Effective electron mass, minimum direct gap and effective hole mass, calculated with r2SCAN in VASP, for 9 crystals that contain lead. Values are below. Crystal structures: relaxed with PBE first. The values here were calculated on those. The mean atomic mass column comes from the formula, not from the calculations.

| crystal | structure | electron mass (mₑ) | minimum direct gap (eV) | hole mass (mₑ) | mean atomic mass (u) |
|---|---|---|---|---|---|
| HfAl2PbO6 | R32 | 0.919 | 3.5 | 1.38 | 53.56 |
| CdPbS2 | R3m | 0.734 | 1.7 | 0.99 | 95.93 |
| Sc2PbS4 | Pnma | 0.691 | 2.1 | 0.62 | 60.76 |
| Sc2PbTe4 | Pnma | 0.512 | 1.0 | 0.39 | 115.36 |
| ZrHfPb2O6 | R3m | 0.366 | 3.5 | 0.90 | 78.01 |
| PbAs2S4 | Pnma | 0.276 | 1.1 | 0.87 | 69.33 |
| CdPb4Te2Se3 | Cm | 0.201 | 1.0 | 0.28 | 143.33 |
| Pb6Te5O | C2/m | 0.183 | 0.9 | 0.20 | 158.10 |
| MgCdPb2O6 | R3 | 0.162 | 0.8 | 2.46 | 64.71 |

Trend: larger effective electron mass, larger minimum direct gap. It holds for most rows, not all. Compare CdPbS2 and ZrHfPb2O6. CdPbS2 has the larger effective electron mass, 0.734 mₑ against 0.366 mₑ. But its minimum direct gap is smaller, 1.7 eV against 3.5 eV. Mean minimum direct gap for the 3 crystals that contain tellurium: 1.0 eV. For the rest: 2.1 eV.